**Electron affinity and mean nearest-neighbour distance of films that contain titanium**

Calculated with r2SCAN in VASP: electron affinity and mean nearest-neighbour distance of 10 films that contain titanium.

```
crystal,crystal structure,film,electron affinity (eV),mean nearest-neighbour distance (Å)
TiRuTe(110),half-Heusler,6.4 Å,3.8,2.54
TiCoBi(110),half-Heusler,10.5 Å,3.9,2.47
HfTiSe4(010),P2_1/m,7.7 Å,5.2,2.46
TiCoSb(110),half-Heusler,6.2 Å,4.2,2.44
HfTiS4(010),Cmmm,12.6 Å,6.3,2.40
Sr2TiSnO6(100),I4/m,8.4 Å,3.5,2.04
CdTiO3(10-11),R-3,13.0 Å,3.2,1.93
ZrHfTi2O8(100),Imm2,10.1 Å,5.3,1.92
Ti2N2O(010),Cc,10.2 Å,4.6,1.88
TiO2(001),Pnma,13.5 Å,3.9,1.84
```

Of all entries, TiRuTe(110) shows the largest mean nearest-neighbour distance (2.54 Å) and TiO2(001) the smallest (1.84 Å). Sorting by electron affinity does not bring out any clear order in mean nearest-neighbour distance.